### Table: minimum direct gaps for crystals of space group P-3m1 that contain oxygen

Values of minimum direct gaps for 11 crystals of space group P-3m1 that contain oxygen are given below. They were calculated with Elk at the LDA level. A note on structures. These were relaxed with PBEsol before the calculations here. Unlike the other columns, the mean atomic mass needs no calculation. The formula gives it.

| crystal | mean atomic mass (u) | minimum direct gap (eV) |
|---|---|---|
| Sb2O3 | 58.30 | 0.793 |
| Ce2SnO6 | 54.99 | 1.681 |
| Ce2ZrO6 | 51.94 | 1.856 |
| Lu2SeO2 | 92.18 | 1.962 |
| Ga2O3 | 37.49 | 2.327 |
| Y2SeO2 | 57.76 | 2.336 |
| La2SeO2 | 77.76 | 2.388 |
| Lu2SO2 | 82.80 | 3.002 |
| La2O3 | 65.16 | 3.815 |
| Sc2O3 | 27.58 | 3.821 |
| Y2O3 | 45.16 | 4.537 |

For Y2O3 the minimum direct gap is 4.537 eV. No crystal in the table goes above that. For Sb2O3 it is 0.793 eV, and none goes below. Look at the mean atomic mass and minimum direct gap columns side by side. No clear trend appears in this set.